Listed below are 12 crystals of three elements together with their density of states near the Fermi level, volume per atom and density, as calculated in the unnamed plane-wave code at the HSEsol level. Unlike the other columns, the mean atomic mass is fixed by the formula and was not computed.

| crystal | DOS within 0.2 eV of the Fermi level (states/eV per atom) | volume per atom (Å³) | mean atomic mass (u) | density (g/cm³) |
|---|---|---|---|---|
| Ti2AlN (P6_3/mmc) | 0.4 | 12.7 | 34.18 | 4.5 |
| V2GaC (P6_3/mmc) | 0.4 | 11.3 | 45.90 | 6.7 |
| Ti6Si2Ge (P-62m) | 0.4 | 15.3 | 46.22 | 5.0 |
| Zr2CN (Pnnm) | 0.2 | 12.2 | 52.12 | 7.1 |
| Ni6Cu2C (Fm-3m) | 0.3 | 10.0 | 54.58 | 9.1 |
| GaNi5P (P4/mmm) | 0.1 | 10.9 | 56.31 | 8.6 |
| Y3CuN (Pm-3m) | 1.2 | 20.8 | 68.85 | 5.5 |
| CoPtSi (half-Heusler) | 0.3 | 13.2 | 94.03 | 11.9 |
| Hf2GaC (P6_3/mmc) | 0.2 | 16.0 | 109.68 | 11.4 |
| Ta6Si2Ge (P-62m) | 0.7 | 16.1 | 134.94 | 13.9 |
| InAuSn (half-Heusler) | 0.3 | 23.6 | 143.50 | 10.1 |
| GaAu5P (P4/mmm) | 0.3 | 17.2 | 155.08 | 14.9 |

There is a tendency, rather than a strict rule, for a higher mean atomic mass to accompany a larger volume per atom. One case running against this is Ni6Cu2C, whose mean atomic mass (54.58 u) exceeds that of Ti2AlN (34.18 u) while its volume per atom (10.0 Å³) is smaller than that of Ti2AlN (12.7 Å³). The tendency fails too for GaNi5P relative to Ti6Si2Ge. The mean atomic mass of GaNi5P is higher (56.31 u and 46.22 u respectively), but its volume per atom is smaller (10.9 Å³ and 15.3 Å³ respectively). The largest volume per atom in the table belongs to InAuSn, at 23.6 Å³, and the smallest to Ni6Cu2C, at 10.0 Å³.